# Debye temperature and estimated Vickers hardness for a set of crystals of space group Pmn2_1 that contain arsenic

We calculated the Debye temperature and estimated Vickers hardness of 6 crystals of space group Pmn2_1 that contain arsenic. The method was r2SCAN, and the program was VASP 6.6.1. The results fill the table below. Unlike the other values, the mean atomic mass is fixed by the formula alone.

<table>
<tr><th>crystal</th><th>mean atomic mass (u)</th><th>elastic Debye temperature (K)</th><th>estimated Vickers hardness (GPa)</th></tr>
<tr><td>In2SbAs</td><td>106.6</td><td>221.59</td><td>3.76</td></tr>
<tr><td>In2AsP</td><td>83.9</td><td>274.90</td><td>4.81</td></tr>
<tr><td>AlInAs2</td><td>72.9</td><td>311.65</td><td>5.50</td></tr>
<tr><td>GaAlAs2</td><td>61.6</td><td>373.86</td><td>6.98</td></tr>
<tr><td>Ga2AsP</td><td>61.3</td><td>396.40</td><td>8.00</td></tr>
<tr><td>Al2AsP</td><td>40.0</td><td>472.79</td><td>7.35</td></tr>
</table>

Ga2AsP has the highest estimated Vickers hardness in the table, at 8.00 GPa. In2SbAs has the lowest, at 3.76 GPa. Crystals with a higher estimated Vickers hardness mostly have a higher Debye temperature as well. The rule is not strict, though. The tendency does not hold for Ga2AsP and Al2AsP. With 8.00 GPa against 7.35 GPa, Ga2AsP has the higher estimated Vickers hardness, but with 396.40 K against 472.79 K, its Debye temperature is lower. On average, the estimated Vickers hardness is 4.69 GPa for the 3 crystals that contain indium, and 7.44 GPa for the others. The series Al2AsP 7.35 GPa, Ga2AsP 8.00 GPa, In2AsP 4.81 GPa swaps one element for the next one down its group. The estimated Vickers hardness goes up at some steps and down at others.